Computed mean nearest-neighbour distance and density of crystals of space group Amm2 that contain arsenic

I calculated the mean nearest-neighbour distance and density of 13 crystals of space group Amm2 that contain arsenic with PBE, using the unnamed code, and collected the results in the following table. The mean atomic mass followed from the formula and was therefore not one of the calculated results.

| crystal | mean atomic mass (u) | mean nearest-neighbour distance (Å) | density (g/cm³) |
|---|---|---|---|
| Al2Ga2AsP3 | 45 | 2.395 | 3.5 |
| Al4As3P | 45 | 2.436 | 3.3 |
| Al4SbAs2P | 51 | 2.463 | 3.5 |
| SnAs2H5CI3 | 56 | 1.862 | 3.1 |
| Al3In3Sb2AsP3 | 70 | 2.528 | 4.3 |
| Ga4SbAs2P | 73 | 2.464 | 4.9 |
| AlIn3As2P2 | 73 | 2.525 | 4.6 |
| In4AsP3 | 78 | 2.592 | 4.8 |
| CdGeAs2 | 84 | 2.518 | 5.2 |
| AlIn3As4 | 84 | 2.580 | 5.0 |
| In4SbAsP2 | 90 | 2.641 | 5.0 |
| In4SbAs2P | 95 | 2.661 | 5.2 |
| Ga4Bi3As | 123 | 2.650 | 6.6 |

Ga4Bi3As came out with the highest density, 6.6 g/cm³, and SnAs2H5CI3 with the lowest density, 3.1 g/cm³. When the crystals were compared, those with a higher density mostly also had a higher mean atomic mass. The trend was broken by Al2Ga2AsP3 and SnAs2H5CI3: although the density of Al2Ga2AsP3 (3.5 g/cm³) was higher than that of SnAs2H5CI3 (3.1 g/cm³), its mean atomic mass (45 u) was lower than that of SnAs2H5CI3 (56 u). Even with heavier atoms, SnAs2H5CI3 ended up less dense than Al2Ga2AsP3. The reason was the volume per atom, which was 29.70 Å³ for SnAs2H5CI3 and only 21.53 Å³ for Al2Ga2AsP3. Going down the group in the series Al4SbAs2P 3.5 g/cm³, Ga4SbAs2P 4.9 g/cm³, In4SbAs2P 5.2 g/cm³, the density rose each time. Splitting the table into the 6 crystals that contain aluminium and the rest gave a mean density of 4.0 g/cm³ for the first group and 5.0 g/cm³ for the second.